### Calculated maximum shift of a host atom and outward shift of the neighbours of zinc vacancies

We calculate maximum shift of a host atom and outward shift of the neighbours for 11 zinc vacancies with SevenNet-l3i5, using SevenNet, and list them below.

| crystal | crystal structure | defect | max. shift of a host atom (Å) | mean outward shift of neighbours (Å) |
|---|---|---|---|---|
| K4ZnAsP | R3m | Zn vacancy, cell of 27 atoms | 2.1 | -1.1 |
| ZnRu2Ge | P4/mmm | Zn vacancy, cell of 31 atoms | 0.1 | 0.0 |
| Mg7Zn | P-6m2 | Zn vacancy, cell of 71 atoms | 0.0 | 0.0 |
| Mg2ZnCu3 | R-3m | Zn vacancy, cell of 23 atoms | 0.1 | -0.1 |
| YZn3P3 | P6_3/mmc | Zn vacancy (4-fold site), cell of 41 atoms | 0.5 | 0.0 |
| Zn4CdTe4Se | R3m | Zn vacancy (site 1 of 4), cell of 29 atoms | 0.3 | -0.2 |
| Zn3Pd | P-6m2 | Zn vacancy (next to 12 Zn), cell of 35 atoms | 0.1 | 0.0 |
| Zn2Cd3S5 | Cm | Zn vacancy (site 2 of 2), cell of 29 atoms | 0.1 | 0.0 |
| Mg2ZnO3 | Immm | Zn vacancy, cell of 29 atoms | 0.1 | 0.1 |
| HfZnFe2O6 | R3 | Zn vacancy, cell of 39 atoms | 0.2 | 0.2 |
| CaZnF4 | I4_1/a | Zn vacancy, cell of 23 atoms | 0.8 | 0.5 |

The largest maximum shift of a host atom belongs to the Zn vacancy in K4ZnAsP (2.1 Å), the smallest to the Zn vacancy in Mg7Zn (0.0 Å). No clear trend links maximum shift of a host atom to outward shift of the neighbours in this table.